We calculated formation energy, net spin moment per atom and volume per atom for 9 crystals that contain iridium with PBE+U, using VASP 6.6.1, and put the results in the table below. The mean atomic mass is fixed by the formula alone and isn't an output of the calculations.

| crystal | formation energy (eV/atom) | mean atomic mass (u) | net moment per atom (μB) | volume per atom (Å³) |
|---|---|---|---|---|
| Sr2CoIrO6 (P-1) | -2.125 | 52.2 | 0.000 | 12.69 |
| EuYIr2As4 (Immm) | -0.708 | 115.6 | 0.000 | 19.99 |
| Ba3V2IrO9 (P6_3/mmc) | -2.603 | 56.7 | 0.000 | 13.38 |
| VIrO4 (I4_1md) | -1.856 | 51.2 | 0.289 | 10.70 |
| Eu3Ir4Ge16 (I4/mmm) | -0.339 | 103.8 | 0.298 | 20.89 |
| Gd2Co2IrGe5 (Ima2) | -0.609 | 98.8 | 1.366 | 17.34 |
| EuIrRuP2 (P3_221) | -0.882 | 101.4 | 1.402 | 18.39 |
| EuIr2C2 (Fddd) | 0.168 | 112.1 | 1.423 | 14.74 |
| Gd5Zn4Ir2 (Pbam) | -0.478 | 130.2 | 3.320 | 22.72 |

The 3 crystals that contain oxygen have a mean net spin moment per atom of 0.096 μB, the rest 1.301 μB. Roughly speaking, crystals with a higher formation energy tend to have a larger net spin moment per atom too. One exception is EuYIr2As4 against VIrO4: EuYIr2As4 has the higher formation energy (-0.708 eV/atom versus -1.856 eV/atom), but its net spin moment per atom is smaller, 0.000 μB versus 0.289 μB.